The table lists change in volume per atom and distance to the site's neighbours for 8 point defects in crystals that contain selenium, calculated with r2SCAN+D4 in the unnamed plane-wave code.

```
crystal    crystal structure                                                                defect  change in volume (%)  mean distance to neighbours (Å)
MgSe                wurtzite                                            Ca-doped, cell of 36 atoms                   1.6                             2.78
ZnInAsSe                 R3m                                            Cd-doped, cell of 28 atoms                   1.4                             2.67
SiSe2                   Ibam                                            In-doped, cell of 48 atoms                   0.7                             2.58
Cd2TeSe                  R3m  Sb-doped, −1.2% biaxial strain in the (0001) plane, cell of 28 atoms                   0.4                             2.74
InCuSe2                I-42d                                                                25% As                  -0.1                             2.63
Ga2TeSe                 P3m1                                                              8.33% As                  -0.9                             2.44
Ga3InSe4              P2_1/m                                            Hg-doped, cell of 32 atoms                  -1.0                             2.62
Ga3InSe3S               P3m1                                             P-doped, cell of 32 atoms                  -1.4                             2.32
```

The distance to the site's neighbours ranges from 2.32 Å for P-doped Ga3InSe3S to 2.78 Å for Ca-doped MgSe. Crystals with a larger distance to the site's neighbours mostly have a larger change in volume per atom. InCuSe2 with 25% As departs from this. Its distance to the site's neighbours is larger than that of In-doped SiSe2 (2.63 Å against 2.58 Å), yet its change in volume per atom is smaller (-0.1 % against 0.7 %). Separating the 3 crystals that contain gallium gives a mean distance to the site's neighbours of 2.46 Å for them and 2.68 Å for the rest.